Results for crystals that contain potassium: mean nearest-neighbour distance and band gap

For 12 crystals that contain potassium, the table gives the mean nearest-neighbour distance and band gap, all calculated in Quantum ESPRESSO at the PBE level.

```
crystal            mean nearest-neighbour distance (Å)  band gap (eV)
K3Bi (Fm-3m)                                      3.75          0.176
Cs3K2Cl5 (P4/mmm)                                 3.49          4.893
KBaI3 (R-3)                                       3.47          4.109
KCdSb (P4/nmm)                                    3.20          0.000
KNaCl2 (R-3m)                                     2.97          4.963
KLaCl4 (R-3m)                                     2.93          4.154
K2ReCl6 (Fm-3m)                                   2.64          1.050
KLiF2 (P4/mmm)                                    2.50          5.584
KScNb2O6 (P4/mmm)                                 2.15          0.000
K4LiAlF8 (C2/m)                                   2.13          5.728
KRuO4 (I4_1/a)                                    1.93          0.000
KHF2 (I4/mcm)                                     1.56          6.926
```

Among these, K3Bi has the largest mean nearest-neighbour distance (3.75 Å) and KHF2 has the smallest mean nearest-neighbour distance (1.56 Å). The mean nearest-neighbour distance doesn't follow the band gap in any obvious pattern across this table.